# Effective hole mass, band gap and lattice parameter a calculated for crystals of space group P3m1 that contain sulfur

Here the effective hole mass, band gap and lattice parameter a of 7 crystals of space group P3m1 that contain sulfur are shown. Each value was calculated in tblite 0.8.0, with GFN1-xTB as the method.

| crystal | hole mass (mₑ) | band gap (eV) | a (Å) |
|---|---|---|---|
| W4SeS7 | 0.76 | 1.23 | 3.21 |
| W2MoSe2S4 | 0.73 | 1.08 | 3.25 |
| W2Mo2SeS7 | 0.80 | 1.06 | 3.24 |
| W3MoSe2S6 | 0.72 | 0.70 | 3.23 |
| WMo3TeS7 | 0.95 | 0.67 | 3.24 |
| WMo3Se5S3 | 1.15 | 0.67 | 3.32 |
| W2Mo2TeS7 | 0.73 | 0.47 | 3.22 |

No clear relation between effective hole mass and band gap can be seen in this table. The smallest band gap in this set, 0.47 eV, belongs to W2Mo2TeS7, and the largest band gap, 1.23 eV, belongs to W4SeS7. The effective hole mass of W2MoSe2S4 (0.73 mₑ) is close to that of W3MoSe2S6 (0.72 mₑ). Their band gap, however, differs clearly, with 1.08 eV for W2MoSe2S4 against 0.70 eV for W3MoSe2S6.

It should be kept in mind that such calculations cannot tell whether every crystal listed here can actually be made. Some are known only from calculations.